The table lists the elastic constant C11, volume per atom and density of 6 crystals of space group R3m, all calculated with PET-OMAD-S in UPET.

```
crystal       C11 (GPa)  volume per atom (Å³)  density (g/cm³)
Ga3InSb3As         87.9                  28.4             5.58
Ga3InSb3N          88.5                  24.5             5.97
Zn3Be2Te3Se2       97.2                  23.4             5.35
Zn3CdSe3S         101.4                  22.9             5.24
MgZn3HgS5         102.7                  21.0             4.60
Ge2Sn5C3          104.0                  20.3             6.34
```

The elastic constant C11 spans from 87.9 GPa for Ga3InSb3As to 104.0 GPa for Ge2Sn5C3. The ranking by elastic constant C11 is the exact reverse of the ranking by volume per atom. The 3 crystals that contain zinc have a mean elastic constant C11 of 100.4 GPa, the others one of 93.5 GPa.